# Minimum direct gap and effective electron mass of crystals that contain aluminium

For 12 crystals that contain aluminium, the minimum direct gap and effective electron mass were calculated with revPBE, using SIESTA 5.4.2. The results are given in the following table. The structures used were those relaxed previously with PBEsol, a separate method. The column for mean atomic mass is obtained from the formula of each crystal and not from the calculations.

```
crystal     structure  mean atomic mass (u)  minimum direct gap (eV)  electron mass (mₑ)
KAl2TlF8         Cmmm                  37.5                    6.095                 0.8
Lu2ScAlO6        I4/m                  51.8                    3.724                 0.9
BaHfAl2O6       I-42m                  46.6                    3.526                 1.7
Lu2YAlO6         I4/m                  56.2                    3.141                 0.4
BaZrAl2O6       I-42m                  37.9                    3.055                 2.1
ScAlO3         I4/mcm                  24.0                    2.794                 1.2
Sc3AlIn2N6       C2/m                  39.6                    1.405                 0.5
AlIn2N3         P-3m1                  49.8                    1.273                 0.2
Y2Sc2AlN5          Cm                  36.5                    0.925                 0.3
VAlC2          P6_3mc                  25.5                    0.818                 0.6
Zn3AlInO6         R3m                  39.4                    0.571                 0.2
YSc2AlN4        I-4m2                  32.7                    0.412                 0.2
```

Among these crystals the minimum direct gap is largest for KAl2TlF8 (6.095 eV) and smallest for YSc2AlN4 (0.412 eV). As a tendency, the crystals whose effective electron mass is larger also show a larger minimum direct gap. BaZrAl2O6 and KAl2TlF8 do not follow the tendency. The effective electron mass is 2.1 mₑ for BaZrAl2O6 and 0.8 mₑ for KAl2TlF8, so larger for BaZrAl2O6, while the minimum direct gap of BaZrAl2O6 (3.055 eV) is smaller than that of KAl2TlF8 (6.095 eV). Likewise, ScAlO3 has the larger effective electron mass when compared with Lu2YAlO6, with 1.2 mₑ against 0.4 mₑ. Its minimum direct gap is nevertheless smaller: 2.794 eV for ScAlO3 and 3.141 eV for Lu2YAlO6. Of the crystals listed, 4 contain nitrogen. Their mean minimum direct gap is 1.004 eV, while that of the others is 2.966 eV.